For 11 crystals that contain germanium I calculated the Poisson's ratio, bulk modulus, shear modulus and Debye temperature with PET-OMAD-S, running the calculations in UPET. The table lists the results.

```
crystal,Poisson's ratio,bulk modulus (GPa),shear modulus (GPa),elastic Debye temperature (K)
Pt4Si3Ge (Cmc2_1),0.348,179.92,60.96,295
ZrPtGe (half-Heusler),0.326,148.89,58.71,297
Si4GeSn3 (Pm-3m),0.323,72.57,29.20,282
MgGeSbAs (I2_12_12_1),0.320,46.37,19.01,229
Ba3Ge2Pb7 (C2/m),0.311,30.65,13.25,129
SiGe (rock salt),0.308,88.71,39.01,366
Zn4Si3GeN8 (P-4),0.265,195.17,108.65,688
SiGe9 (I-4m2),0.245,66.87,41.21,334
Ge2TeS (R-3m),0.225,61.53,41.50,317
TiTaSi2Ge2 (C2),0.211,148.83,107.18,489
SiGe3C4 (P-43m),0.183,186.69,150.03,773
```

As a rule, the shear modulus is higher where the bulk modulus is higher, though not in every case. This does not hold for Si4GeSn3 and Ge2TeS: Si4GeSn3 has the higher bulk modulus of the two, 72.57 GPa against 61.53 GPa, and still the lower shear modulus, 29.20 GPa against 41.50 GPa. In this table SiGe3C4 reaches the highest shear modulus, 150.03 GPa, while Ba3Ge2Pb7 has the lowest shear modulus, 13.25 GPa. The mean shear modulus comes to 76.61 GPa over the 7 crystals that contain silicon, and to 33.12 GPa over all others.